# Poisson's ratio, Debye temperature and mean nearest-neighbour distance of crystals of four elements

The following table collects the Poisson's ratio, Debye temperature and mean nearest-neighbour distance for 16 crystals of four elements. Every entry comes from a calculation with MACE-MPA-0 in MACE.

| crystal | structure | Poisson's ratio | elastic Debye temperature (K) | mean nearest-neighbour distance (Å) |
|---|---|---|---|---|
| K2TaBiO6 | Amm2 | 0.21 | 414 | 2.1651 |
| Sr2NbAlO6 | P4/mmm | 0.24 | 616 | 2.1076 |
| Ti7CrCN3 | C2 | 0.26 | 621 | 2.0379 |
| Zr2HfVN4 | Cmmm | 0.28 | 549 | 2.2479 |
| TaCr2CN2 | Amm2 | 0.28 | 592 | 2.0759 |
| Fe2CoNiB4 | Pm | 0.29 | 695 | 1.9503 |
| Sr3HfTa2O9 | Cmmm | 0.31 | 432 | 2.2034 |
| FeNi4CuS8 | F-43m | 0.31 | 426 | 2.2065 |
| Zn3TeSeS | Imm2 | 0.31 | 245 | 2.4781 |
| AlIn3Sb3As | R3m | 0.32 | 201 | 2.6600 |
| HfNb2NiSi4 | Pm | 0.33 | 423 | 2.4362 |
| Mg2SiGeAs4 | I-4 | 0.34 | 278 | 2.4578 |
| ZnCoRuGe | F-43m | 0.34 | 375 | 2.5639 |
| TaNbRuW | F-43m | 0.35 | 370 | 2.7699 |
| TiFeCoNi | Pmm2 | 0.36 | 387 | 2.5319 |
| La2TiSnO6 | R-3 | 0.39 | 272 | 2.1162 |

- Here the two properties run against each other: where the Debye temperature is higher, the mean nearest-neighbour distance is usually smaller.
- An exception appears with HfNb2NiSi4 and La2TiSnO6. Although HfNb2NiSi4 has the higher Debye temperature (423 K against 272 K), its mean nearest-neighbour distance of 2.4362 Å is larger than the 2.1162 Å of La2TiSnO6.
- A further exception is found with Zr2HfVN4 and K2TaBiO6. Of the two, Zr2HfVN4 has the higher Debye temperature, 549 K compared with 414 K for K2TaBiO6, but its mean nearest-neighbour distance is larger, at 2.2479 Å against 2.1651 Å.

These calculations say nothing about whether each crystal can be made, and a few exist only on paper.